## The net spin moments per atom of crystals of three elements

Listed below are 10 crystals of three elements together with their net spin moments per atom, as calculated in VASP 6.6.1 at the r2SCAN level. The crystal structures had been relaxed beforehand with a different method, PBEsol. The column of mean atomic masses needs no calculation, since it comes straight from the formula.

\begin{tabular}{lrr}
\hline
crystal & mean atomic mass (u) & net moment per atom (μB) \\
\hline
GdCoNi4 (Cmmm) & 75.16 & 1.714 \\
Fe3CoNi8 (C2/m) & 58.00 & 1.368 \\
Y2Mn2O7 (Fd-3m) & 36.33 & 0.545 \\
MnCrB2 (I-4m2) & 32.14 & 0.487 \\
AlCoCu (P3m1) & 49.82 & 0.471 \\
Al8Co3Pt5 (Pmmm) & 85.50 & 0.197 \\
CeAsO4 (I4\_1/a) & 46.51 & 0.167 \\
CaRuO3 (cubic perovskite) & 37.83 & 0.000 \\
Zn2CoO3 (Imm2) & 39.62 & 0.000 \\
Mn3AgN (P-4m2) & 57.34 & 0.000 \\
\hline
\end{tabular}

The 4 crystals that contain oxygen have a mean net spin moment per atom of 0.178 μB, the others a mean of 0.706 μB. Across the table, the mean atomic mass does not follow the net spin moment per atom in any clear way.